The following table reports the substitution energy, change in volume per atom and distance to the site's neighbours of 18 point defects in crystals that contain arsenic. All values were computed at the PET-OMat-S level with UPET.

| crystal | crystal structure | defect | substitution energy (eV) | change in volume (%) | mean distance to neighbours (Å) |
|---|---|---|---|---|---|
| ThSc3As4 | Pm-3m | Ta-doped, cell of 32 atoms | 1.5 | -4.0 | 2.67 |
| In4Sb3As | P3m1 | Al-doped, cell of 32 atoms | -0.1 | -1.3 | 2.68 |
| Al3As2P | Imm2 | Te-doped, cell of 30 atoms | 0.9 | 2.4 | 2.70 |
| ZrCuSiAs | P4/nmm | Ge-doped, cell of 32 atoms | 0.5 | -0.1 | 2.63 |
| GaAlAs2 | P3m1 | Zn-doped, cell of 36 atoms | 0.5 | -0.2 | 2.47 |
| Al2InAs3 | P3m1 | Zn-doped, cell of 24 atoms | 0.8 | -0.2 | 2.50 |
| GaAs | zinc blende | Br-doped, cell of 54 atoms | 0.6 | 1.6 | 2.83 |
| Al3Sb2As | P3m1 | Sn-doped, cell of 24 atoms | 0.8 | 2.0 | 2.79 |
| Al4Sb2AsP | R3m | Zn-doped, cell of 32 atoms | 0.5 | -0.3 | 2.51 |
| Ga2InAs2P | P3m1 | Mg-doped, cell of 24 atoms | -0.2 | 1.0 | 2.56 |
| K4ZnAsP | R3m | Cs-doped, cell of 28 atoms | 0.2 | 1.9 | 3.82 |
| B3AsP2 | Imm2 | Te-doped, cell of 30 atoms | 1.9 | 1.8 | 2.23 |
| Ga3In2AsN4 | P1 | Sn-doped, cell of 30 atoms | 1.2 | 2.3 | 2.14 |
| GaInAsP | P3m1 | Cd-doped, cell of 32 atoms | 0.5 | -0.5 | 2.59 |
| B5Sb2AsP2 | R3m | Bi-doped, cell of 30 atoms | 1.3 | 1.0 | 2.29 |
| AlAs | zinc blende | Zn-doped, cell of 32 atoms | 0.9 | 0.0 | 2.48 |
| Al2GaSb2As | Imm2 | Ge-doped, cell of 30 atoms | 0.8 | 0.4 | 2.65 |
| In6Sb2As3P | P3m1 | Sn-doped, cell of 36 atoms | 0.3 | 0.5 | 2.76 |

A comparison of the change in volume per atom with the substitution energy reveals no clear trend for the crystals listed. Each defect is taken to be neutral, and the energies refer to atoms added or removed by exchange with the pure elements.